### Calculated minimum optical phonon frequency and volume per atom of crystals of two elements

The table lists minimum optical phonon frequency and volume per atom for 12 crystals of two elements. All values were calculated with WC in SIESTA.

| crystal | structure | min. optical phonon at Γ (cm⁻¹) | volume per atom (Å³) |
|---|---|---|---|
| ReO3 | ReO3 type | 368.0 | 13.30 |
| MgO2 | Pa-3 | 214.8 | 9.62 |
| BP | wurtzite | 207.5 | 11.82 |
| RhBi | NiAs type | 102.2 | 21.30 |
| Ca2Si | Pnma | 95.2 | 26.81 |
| SiGe | Pmma | 90.2 | 21.69 |
| AlAs | wurtzite | 67.8 | 23.29 |
| SrSi2 | P4_332 | 58.1 | 23.07 |
| Na3Sb | P6_3/mmc | 50.3 | 29.34 |
| SnTe | R3m | 44.5 | 31.64 |
| SiSn | wurtzite | 43.3 | 27.37 |
| SnPb3 | C2/m | 23.2 | 29.58 |

A larger volume per atom mostly goes with a lower minimum optical phonon frequency here. Compare Ca2Si (volume per atom 26.81 Å³, minimum optical phonon frequency 95.2 cm⁻¹) with SrSi2 (volume per atom 23.07 Å³, minimum optical phonon frequency 58.1 cm⁻¹). Ca2Si has the larger volume per atom, yet the higher minimum optical phonon frequency. ReO3 has the highest minimum optical phonon frequency in the table, at 368.0 cm⁻¹. SnPb3 has the lowest, at 23.2 cm⁻¹.